Below are the calculated transverse speed of sound and mean nearest-neighbour distance of 10 crystals of three elements. All values come from PBEsol calculations in VASP 6.6.1.

```
crystal	structure	transverse speed of sound (km/s)	mean nearest-neighbour distance (Å)
In2BiAs	I-42d	1.7	2.7157
ZnSnTe2	P4/mmm	1.8	2.9937
LuZrHf2	Pmm2	2.2	3.1308
GaIn3As4	Pmm2	2.3	2.5478
GaInS2	Pmn2_1	2.3	2.3820
La3MgO	Pm-3m	2.4	2.7310
B3SbO6	C2	3.0	1.4372
WSi3C4	P-43m	4.1	1.9279
Zr4CN3	C2/m	4.8	2.2832
Ti2MoB6	R-3m	6.7	1.9493
```

LuZrHf2 shows the largest mean nearest-neighbour distance in the table, 3.1308 Å, while B3SbO6 shows the smallest, 1.4372 Å. In general, the mean nearest-neighbour distance is smaller where the transverse speed of sound is higher. The tendency fails for LuZrHf2 and In2BiAs. Although LuZrHf2 has the higher transverse speed of sound, 2.2 km/s against 1.7 km/s, its mean nearest-neighbour distance of 3.1308 Å is larger than the 2.7157 Å of In2BiAs.